**Densities computed for crystals that contain iron**

For 14 crystals that contain iron, the densities were calculated with SevenNet-0 in SevenNet 0.13.0 and collected in the table below. Unlike the other columns, the mean atomic mass was derived from the formula rather than calculated.

```
crystal      structure  mean atomic mass (u)  density (g/cm³)
Sr2TaFeO6       P4/mmm                    51            6.449
Fe2BiSbO6           Cm                    54            6.294
Fe4Ni             Fmmm                    56            8.236
Fe2Co             Fmmm                    57            8.556
Mn2Fe2CoNi3       P4mm                    57            8.715
MnFeNi6         P4/mmm                    58            8.614
Fe5Ni4Pt        P4/mmm                    71            9.897
TaFePb2O6        Fm-3m                    75            9.432
FePd           WC type                    81            9.592
FeCoNiRe          Pmmm                    90           12.798
SrFePt            Imma                   113            9.637
FePt            P4/mmm                   125           14.827
Fe7NiPt8          Cmmm                   126           14.934
FeHgPt2         P4/mmm                   162           16.581
```

No crystal in the table exceeded FeHgPt2 in density, which came to 16.581 g/cm³, and none fell below Fe2BiSbO6, at 6.294 g/cm³. A higher mean atomic mass mostly went together with a higher density. An exception was FePd: its mean atomic mass of 81 u was higher than the 71 u of Fe5Ni4Pt, yet its density, 9.592 g/cm³, was lower than that of Fe5Ni4Pt, 9.897 g/cm³. Although its atoms were heavier, FePd was less dense than Fe5Ni4Pt, because its volume per atom was larger: 14.045 Å³ against 11.897 Å³. The 5 crystals that contain platinum had a mean density of 13.175 g/cm³, the others a mean of 8.743 g/cm³. Calculations of this kind did not show whether all of these crystals can be made, and some of them exist only on paper.